**Formation energy, density and volume per atom across crystals of space group Pm**

The table below lists the formation energy, density and volume per atom of 18 crystals of space group Pm, all calculated with r2SCAN+D3(BJ) in VASP 6.6.1.

| crystal | formation energy (eV/atom) | density (g/cm³) | volume per atom (Å³) |
|---|---|---|---|
| VMo3S8 | −0.8922 | 4.6 | 17.77 |
| YTaSe3S3 | −1.1026 | 5.7 | 22.05 |
| TiMoTeSe2S | −0.8736 | 5.9 | 21.79 |
| ZrHfTeSeS2 | −1.5669 | 5.9 | 25.50 |
| Zr4Te5Se3 | −1.2491 | 5.9 | 29.01 |
| Bi4S4ICl3 | −0.7830 | 6.1 | 27.22 |
| YTaSe5S | −1.0280 | 6.2 | 23.25 |
| VMo3Te4S4 | −0.6172 | 6.3 | 21.35 |
| BiSb3Te6 | −0.1618 | 6.6 | 33.69 |
| Mo4Te3Se5 | −0.5698 | 7.2 | 22.43 |
| ReMo3Te4S4 | −0.4852 | 7.2 | 21.31 |
| NbW3Se3S5 | −0.7778 | 7.4 | 19.45 |
| HfPtSe2S2 | −1.0231 | 7.6 | 21.80 |
| TaNbW2Se6S2 | −0.8540 | 7.9 | 20.70 |
| VWMo2Te8 | −0.2598 | 8.0 | 24.96 |
| TaWSe2S2 | −0.9322 | 8.1 | 20.00 |
| W2As2IBr | 0.0817 | 9.0 | 22.28 |
| W4As4I3Br | 0.1004 | 9.1 | 22.70 |

The volume per atom ranges from 17.77 Å³ for VMo3S8 up to 33.69 Å³ for BiSb3Te6. We could not find any clear connection between the density and the volume per atom in these crystals. We obtain density as mean atomic mass over volume per atom. Taking the mass in u and the volume in Å³, the result needs to be multiplied by 1.6605 to come out in g/cm³. For the 12 crystals that contain sulfur, the volume per atom averages 21.85 Å³, whereas the other crystals come to 25.84 Å³ on average.